### Table of crystals of space group Cmcm that contain sulfur with mean nearest-neighbour distance, density and band gap

The table holds 8 crystals of space group Cmcm that contain sulfur. It lists their mean nearest-neighbour distance, density and band gap. GPAW was used to compute these with PBE.

```
crystal   mean nearest-neighbour distance (Å)  density (g/cm³)  band gap (eV)
RbFe2S3                                2.3589             3.55            0.0
CuAgS                                  2.3357             5.84            0.2
LiZrCuS3                               2.4121             3.89            0.5
ZrCuAgS3                               2.4544             5.28            0.5
CuBiSCl2                               2.5574             5.49            0.6
KZrCuS3                                2.5055             3.64            0.6
ZrTlCuS3                               2.5132             5.73            0.6
SrLuCuS3                               2.5127             5.46            1.3
```

Of all crystals here, SrLuCuS3 has the largest band gap. Its value is 1.3 eV. The smallest band gap is that of RbFe2S3, at 0.0 eV. The band gap mostly grows with the mean nearest-neighbour distance. A few crystals may break this pattern. An exception: CuBiSCl2 has a mean nearest-neighbour distance of 2.5574 Å, above the 2.5127 Å of SrLuCuS3. Its band gap, 0.6 eV, is smaller than the 1.3 eV of SrLuCuS3. KZrCuS3 has a mean nearest-neighbour distance of 2.5055 Å, and SrLuCuS3 one of 2.5127 Å. These are nearly equal. The band gap is 0.6 eV for KZrCuS3 but 1.3 eV for SrLuCuS3.